For 7 crystals of three elements I ran PET-OMAD-S calculations in UPET. The table shows the resulting mean nearest-neighbour distance and density. The mean atomic mass column comes straight from the chemical formula, not from the calculations.

```
crystal      structure  mean nearest-neighbour distance (Å)  mean atomic mass (u)  density (g/cm³)
Ta2Nb3C5          Immm                                 2.22                 70.07            10.58
SrCu2Sb2        P4/nmm                                 2.76                 91.65             7.00
CsCu2I3           Cmcm                                 2.81                106.78             5.30
ScZrGa2           Pmmm                                 2.90                 68.91             6.34
RbKTe     half-Heusler                                 3.58                 84.06             2.95
BaAgO2            Cmcm                                 2.20                 69.30             6.48
Au2SiP2           Cmcm                                 2.28                 96.79             8.44
```

As a rough trend, the entries with a larger mean nearest-neighbour distance have a lower density. One case that doesn't fit is Au2SiP2 compared with BaAgO2. The mean nearest-neighbour distance of Au2SiP2 is 2.28 Å and that of BaAgO2 is 2.20 Å, but the density of Au2SiP2 (8.44 g/cm³) is higher than the 6.48 g/cm³ of BaAgO2. Ta2Nb3C5 and BaAgO2 have nearly the same mean nearest-neighbour distance (2.22 Å and 2.20 Å), but their density differs clearly: 10.58 g/cm³ against 6.48 g/cm³.